The table below lists the volume per atom, density of states near the Fermi level and density of 10 crystals of space group P3m1, all calculated with PBEsol in GPAW.

<table>
<tr><th>crystal</th><th>volume per atom (Å³)</th><th>DOS within 0.2 eV of the Fermi level (states/eV per atom)</th><th>density (g/cm³)</th></tr>
<tr><td>Si5GeSn2</td><td>23.675</td><td>0.211</td><td>3.9</td></tr>
<tr><td>HgSnN2</td><td>16.139</td><td>0.254</td><td>8.9</td></tr>
<tr><td>TiTa</td><td>17.422</td><td>1.451</td><td>10.9</td></tr>
<tr><td>V3Re7</td><td>14.276</td><td>1.276</td><td>16.9</td></tr>
<tr><td>SiGe5Sn2</td><td>25.277</td><td>0.120</td><td>5.2</td></tr>
<tr><td>TaGe2Pb2C</td><td>22.145</td><td>0.585</td><td>9.4</td></tr>
<tr><td>In2Ni2Ag</td><td>16.592</td><td>0.571</td><td>9.1</td></tr>
<tr><td>GeSn4C3</td><td>18.463</td><td>0.258</td><td>6.6</td></tr>
<tr><td>NiCu</td><td>10.886</td><td>1.141</td><td>9.3</td></tr>
<tr><td>LiGaTe2</td><td>26.304</td><td>0.264</td><td>5.2</td></tr>
</table>

Crystals with a larger volume per atom mostly have a lower density. With a volume per atom of 22.145 Å³, TaGe2Pb2C outranks HgSnN2 at 16.139 Å³. Its density, however, comes out higher: 9.4 g/cm³ for TaGe2Pb2C against 8.9 g/cm³ for HgSnN2. Although its atoms take up more room, TaGe2Pb2C is denser than HgSnN2. Density equals mean atomic mass over volume per atom, and the mean atomic mass of TaGe2Pb2C is 125.44 u, compared with 86.83 u for HgSnN2. That heavier mass explains the difference.